The minimum direct gap and electron affinity of 9 films that contain tellurium were calculated with revPBE, using GPAW, and are given in the table. The input structures are PBEsol relaxed structures.

```
crystal,crystal structure,film,minimum direct gap (eV),electron affinity (eV)
Zn2TeS(11-20),R3m,8.1 Å,2.002,3.4
WSnTe2S2(110),Imm2,5.4 Å,0.595,4.5
MgZnCdTe3(10-10),P6_3mc,11.6 Å,1.725,3.5
Ge3Sn3Te3SeS2(010),Cm,6.2 Å,0.602,3.7
Mg2Zn2TeSe3(11-20),–,"8 Å, Te at the surface",2.508,3.3
ZnSnTeC(11-20),R3m,7.6 Å,0.664,4.2
Zn2TeSe(110),–,"8 Å, Te at the surface",1.807,3.1
SnTe(001),rock salt,15.7 Å,0.357,3.5
ZnCdTeSe(11-20),P3m1,6.4 Å,1.992,3.4
```

Mg2Zn2TeSe3(11-20) has the largest minimum direct gap at 2.508 eV. SnTe(001) has the smallest minimum direct gap at 0.357 eV. Minimum direct gap tends to be smaller where electron affinity is larger. ZnSnTeC(11-20) and SnTe(001) go against this: ZnSnTeC(11-20) has the larger electron affinity (4.2 eV against 3.5 eV) but the larger minimum direct gap (0.664 eV against 0.357 eV). For the 4 crystals that contain tin, mean minimum direct gap is 0.554 eV. For all others it is 2.007 eV.